Listed below are 8 crystals that contain cadmium together with their formation energy, volume per atom and band gap, as calculated with vdW-DF3-opt1 using Quantum ESPRESSO 7.5. The mean atomic mass requires no calculation, since it is determined by the formula alone.

```
crystal,structure,formation energy (eV/atom),volume per atom (Å³),mean atomic mass (u),band gap (eV)
ZrCdN2,P3m1,-0.9192,13.8,57.9,1.3
ZnInCdCuS4,I-4,-0.6855,21.4,60.5,0.4
InCd2CuS4,I-42m,-0.6330,22.9,66.4,0.2
CdSn4S5,I4,-0.5870,23.5,74.8,0.2
CdSe,P3_221,-0.4878,24.5,95.7,0.3
CdSn4Se5,I4/m,-0.4875,26.0,98.2,0.0
Cd2TeSe,P4/nmm,-0.3519,25.0,107.8,0.0
CdSn4Te5,I4,-0.3118,30.9,122.5,0.0
```

The volume per atom and the band gap tend to move in opposite directions: where the volume per atom is larger, the band gap is mostly smaller. CdSe and InCd2CuS4 run against this tendency. CdSe has the larger volume per atom of the two (24.5 Å³ and 22.9 Å³), while its band gap is larger (0.3 eV and 0.2 eV).